Exercise: formation energy and band gap across crystals that contain zinc

Using GPAW 26.7.0 with PBEsol, formation energy and band gap were computed for 16 crystals that contain zinc, and these values make up the table below. Unlike the other columns, the mean atomic mass comes from the chemical formula, not from the calculations. Keep in mind that some of these crystals exist only on paper, and calculations like these do not tell us whether all of them can be made.

| crystal | formation energy (eV/atom) | band gap (eV) | mean atomic mass (u) |
|---|---|---|---|
| ZnSiO3 (Ibam) | −2.23 | 3.413 | 28.3 |
| MgZnAl4S8 (F-43m) | −1.16 | 2.396 | 32.4 |
| Zn2SiSnO6 (R-3) | −1.83 | 2.285 | 37.4 |
| Zn5Cd3S8 (P3m1) | −0.73 | 1.211 | 57.5 |
| KZnP (P6_3/mmc) | −0.45 | 0.945 | 45.2 |
| Zn5HgTe6 (Cm) | −0.36 | 0.868 | 107.8 |
| Zn2Cd2TeSeS2 (P-42_1m) | −0.58 | 0.779 | 78.3 |
| ZnCoSiO4 (Imma) | −1.68 | 0.583 | 30.9 |
| Zn2CdHgSe4 (P3m1) | −0.50 | 0.149 | 95.0 |
| Zn4Se3O (Cm) | −0.74 | 0.000 | 64.3 |
| MgZrZnRu (F-43m) | −0.20 | 0.000 | 70.5 |
| CaZn2Ga2 (P4/nmm) | −0.35 | 0.000 | 62.1 |
| Mn3Zn (I4/mmm) | 0.10 | 0.000 | 57.5 |
| Ca3Zn4As4 (Immm) | −0.61 | 0.000 | 61.9 |
| ZnBeHg2 (P2_1) | 0.21 | 0.000 | 118.9 |
| Na6ZnSb2 (C2/m) | −0.25 | 0.000 | 49.6 |

The 3 crystals that contain silicon have a mean band gap of 2.094 eV. The others average 0.488 eV. If the rows are compared pairwise, the one with the larger band gap usually has the lower formation energy. Zn5HgTe6 runs against this trend. Its band gap is larger than that of Zn4Se3O (0.868 eV against 0.000 eV), yet its formation energy is higher (−0.36 eV/atom against −0.74 eV/atom). Another exception appears with Zn5Cd3S8 and ZnCoSiO4: Zn5Cd3S8 has the larger band gap (1.211 eV against 0.583 eV), yet its formation energy is higher than that of ZnCoSiO4 (−0.73 eV/atom against −1.68 eV/atom).